**The transverse speed of sound, density and elastic constant C33 of crystals that contain aluminium**

Here we look at 13 crystals that contain aluminium. For each one, the table gives the transverse speed of sound, density and elastic constant C33 as calculated with PET-OMAD-S using UPET.

| crystal | structure | transverse speed of sound (km/s) | density (g/cm³) | C33 (GPa) |
|---|---|---|---|---|
| Al3Rh | P-6m2 | 2.851 | 5.021 | 228 |
| Al3PtRhIr | P4mm | 2.537 | 11.603 | 218 |
| ScAl2InN4 | R3m | 4.887 | 5.556 | 481 |
| Al3InAg4 | P-6m2 | 1.677 | 7.638 | 136 |
| TiAl2Ru3 | P4/mmm | 3.482 | 8.331 | 336 |
| Al3BAs4 | R3m | 3.196 | 3.945 | 166 |
| Y2Sc2AlN5 | I4/mmm | 5.226 | 5.006 | 395 |
| AlGa4P5 | I-4 | 3.422 | 3.791 | 119 |
| AlGa2P3 | I-4m2 | 3.517 | 3.548 | 120 |
| Al2InAs2P | P3m1 | 2.865 | 4.082 | 127 |
| Mg2AlAuTe4 | I-42m | 1.625 | 5.188 | 55 |
| Ta2Al3C4 | P6_3/mmc | 4.208 | 8.215 | 356 |
| Y2ScAlN4 | R3m | 4.652 | 5.301 | 390 |

As a general pattern, the elastic constant C33 tends to be higher where the transverse speed of sound is higher. Some crystals may not follow it. Looking closely, AlGa2P3 and Al3Rh do not fit the pattern. The transverse speed of sound is 3.517 km/s for AlGa2P3 and 2.851 km/s for Al3Rh, while the elastic constant C33 is 120 GPa for AlGa2P3 and 228 GPa for Al3Rh, so the elastic constant C33 of AlGa2P3 is lower. For a further exception, take AlGa4P5 and Al3PtRhIr. You would expect AlGa4P5, with the higher transverse speed of sound of 3.422 km/s against 2.537 km/s, to follow the trend. Its elastic constant C33, however, is lower: 119 GPa for AlGa4P5 compared with 218 GPa for Al3PtRhIr. If we average separately, the 3 crystals that contain nitrogen reach a mean transverse speed of sound of 4.922 km/s, and the rest reach 2.938 km/s. Among these crystals, Y2Sc2AlN5 has the highest transverse speed of sound (5.226 km/s). The lowest value, 1.625 km/s, is found for Mg2AlAuTe4. Two crystals, TiAl2Ru3 and AlGa4P5, have nearly equal transverse speed of sound (3.482 km/s, 3.422 km/s). Their elastic constant C33, on the other hand, is clearly different: 336 GPa compared with 119 GPa. Keep in mind that these calculations say nothing about whether every crystal here can actually be made. Some are known only on paper.